Below are calculated values of minimum direct gaps for 8 crystals of three elements. The calculations used revPBE+D3(BJ) in CP2K. All calculations start from structures that had been relaxed with r2SCAN. The mean atomic mass is given for reference. It follows from the formula alone.

| crystal | structure | minimum direct gap (eV) | mean atomic mass (u) |
|---|---|---|---|
| AlInO3 | Cm | 2.3 | 38.0 |
| AlInS3 | Cm | 1.7 | 47.6 |
| Si2GeC5 | Cm | 1.9 | 23.6 |
| Na2CO3 | C2/m | 4.5 | 17.7 |
| Mg4PBr5 | P-62m | 2.4 | 52.8 |
| KAu3S2 | C2/m | 1.3 | 115.7 |
| AlInSe3 | Cm | 1.0 | 75.7 |
| Si5GeN8 | Cc | 4.5 | 23.2 |

Where the mean atomic mass is higher, the minimum direct gap is mostly smaller. Compare Mg4PBr5 with Si2GeC5. The mean atomic mass of Mg4PBr5 is higher, at 52.8 u versus 23.6 u. Its minimum direct gap, at 2.4 eV versus 1.9 eV, is larger all the same. Averaged over the 3 crystals that contain indium, the minimum direct gap is 1.7 eV. Averaged over all others, it is 2.9 eV. Si2GeC5 and Si5GeN8 are close in mean atomic mass: 23.6 u and 23.2 u. In minimum direct gap they are far apart: 1.9 eV and 4.5 eV. Along AlInO3 2.3 eV, AlInS3 1.7 eV, AlInSe3 1.0 eV, only one element changes, each time to the next one down its group. The minimum direct gap drops with each step.